Volume per atom, density of states near the Fermi level and density of crystals of space group I4/mmm that contain silicon

None of the values below were measured. The volume per atom, density of states near the Fermi level and density of these 9 crystals of space group I4/mmm that contain silicon were calculated with rev-vdW-DF2 in VASP.

| crystal | volume per atom (Å³) | DOS within 0.2 eV of the Fermi level (states/eV per atom) | density (g/cm³) |
|---|---|---|---|
| TaNiSi2 | 13.55 | 0.8 | 9.06 |
| WSi2 | 13.62 | 0.1 | 9.75 |
| LuCu2Si2 | 15.15 | 0.2 | 7.85 |
| Pt2Si | 15.63 | 0.3 | 14.81 |
| HfSi2 | 16.06 | 0.7 | 8.09 |
| CaCu2Si2 | 16.13 | 0.3 | 4.60 |
| LaNi2Si2 | 16.24 | 0.8 | 6.39 |
| LaCu2Si2 | 17.02 | 0.3 | 6.29 |
| CaSi2 | 23.01 | 0.4 | 2.32 |

As a rule, the density falls as the volume per atom rises in this table. Pt2Si and TaNiSi2 go against this tendency. Pt2Si has the larger volume per atom (15.63 Å³ against 13.55 Å³), yet its density is higher than that of TaNiSi2: 14.81 g/cm³ compared with 9.06 g/cm³. Why would Pt2Si be denser than TaNiSi2 when its atoms take up more space? Its mean atomic mass is 139.41 u, against 73.95 u for TaNiSi2, and that accounts for the difference. Looking at volume per atom alone, CaSi2 leads with 23.01 Å³, and TaNiSi2 trails with 13.55 Å³.